I calculated the densities of states near the Fermi level of 17 crystals that contain selenium with PBE in GPAW 26.7.0, and the results are in the table below. The mean atomic mass needs no calculation of this kind, since it follows from the formula of each crystal.

| crystal | DOS within 0.2 eV of the Fermi level (states/eV per atom) | mean atomic mass (u) |
|---|---|---|
| Hg2SeS (R-3m) | 0.47 | 128.05 |
| AuSe2 (Pnnm) | 0.48 | 118.30 |
| InSbTe2Se (Imm2) | 0.47 | 114.15 |
| Ta2Se5 (I4/mmm) | 0.51 | 108.11 |
| Cd2SnTeSe2 (P3m1) | 0.13 | 104.85 |
| PdTeSe (P3m1) | 0.45 | 104.33 |
| BaSrInBiSe6 (F-43m) | 0.68 | 102.26 |
| WTeSe6 (R-3) | 0.59 | 98.16 |
| TiWSe2 (P-3m1) | 0.74 | 97.41 |
| WMoSe6 (P4/mmm) | 0.79 | 94.20 |
| ZrTaNbSe6 (P3m1) | 0.40 | 93.21 |
| ZnSn3Se2S2 (I4/mmm) | 0.11 | 80.45 |
| VSe2 (Pnnm) | 0.43 | 69.63 |
| Zn2SeS (R-3m) | 0.20 | 60.45 |
| Cu3SeC (Amm2) | 0.49 | 56.32 |
| YVSe2O2 (P-4m2) | 0.98 | 54.96 |
| CaCuSeO (Cmcm) | 0.41 | 49.65 |

Comparing the mean atomic mass with the density of states near the Fermi level, there is no clear relation between them for this set of crystals.